## Table of net spin moment per atom and density of states near the Fermi level for films with (001) faces

Listed here are 11 films with (001) faces with their net spin moment per atom and density of states near the Fermi level. The values were calculated with AM05, using SIESTA 5.4.2. All structures used here had first been relaxed with PBEsol.

```
crystal,crystal structure,film,net moment per atom (μB),DOS within 0.2 eV of the Fermi level (states/eV per atom)
VPt4Si2Ge(001),–,"7 Å, V at the surface",0.3,0.65
TiAu2(001),I4/mmm,4.2 Å,0.3,1.24
TiWMoSi6(001),–,"10 Å, Ti at the surface",0.0,0.57
MnSi(001),P2_13,8.9 Å,0.8,0.60
TiCr2S4(001),C2/m,5.3 Å,0.5,0.80
FeCo(001),–,"8 Å, Fe at the surface",2.2,1.41
GaMo4S8(001),F-43m,9.7 Å,0.0,0.46
Sr2VO4(001),I4/mmm,18.8 Å,0.1,0.34
CoRu(001),–,"8 Å, Ru at the surface",0.9,1.73
FeCo3(001),C2/c,4.0 Å,1.9,1.34
CoPt(001),Pmma,9.1 Å,1.2,1.31
```

- As a rule, though not without exceptions, the crystals whose net spin moment per atom is larger also have the higher density of states near the Fermi level.
- The tendency does not hold for MnSi(001) and TiAu2(001). With a net spin moment per atom of 0.8 μB, MnSi(001) exceeds TiAu2(001) (0.3 μB), while its density of states near the Fermi level of 0.60 states/eV per atom is lower than the 1.24 states/eV per atom of TiAu2(001).
- The density of states near the Fermi level ranges from 0.34 states/eV per atom for Sr2VO4(001) to 1.73 states/eV per atom for CoRu(001).